The table below lists the electron affinity, minimum direct gap and ionisation energy of 9 films with (001) faces, which I calculated with PBE in CP2K 2026.2.

```
crystal      crystal structure              film  electron affinity (eV)  minimum direct gap (eV)  ionisation energy (eV)
MgO(001)             rock salt             8.4 Å                     1.6                      3.5                    5.11
NaTaO3(001)               Pnma            11.1 Å                     3.3                      3.0                    6.22
ZnBi(001)                 Pbca             4.2 Å                     3.4                      0.9                    4.14
SiGe(001)                 C2/m  10.2 Å, H-capped                     3.6                      1.4                    4.87
TaNO(001)                 C2/m            12.9 Å                     4.4                      1.9                    6.16
TiO2(001)                 Pbcn             7.4 Å                     4.5                      2.1                    6.62
ZnWO4(001)                P2/c             7.5 Å                     4.8                      3.0                    7.57
MgGeO3(001)               C2/m            11.5 Å                     5.1                      1.2                    6.38
Ga2O3(001)                C2/m            22.9 Å                     6.0                      0.9                    6.88
```

I obtain the highest ionisation energy for ZnWO4(001), with 7.57 eV, and the lowest for ZnBi(001), with 4.14 eV. In general, the electron affinity is larger where the ionisation energy is higher, though not in every case. This does not hold for MgO(001) and ZnBi(001). Although the ionisation energy of MgO(001) is higher (5.11 eV compared with 4.14 eV), its electron affinity of 1.6 eV is smaller than the 3.4 eV of ZnBi(001).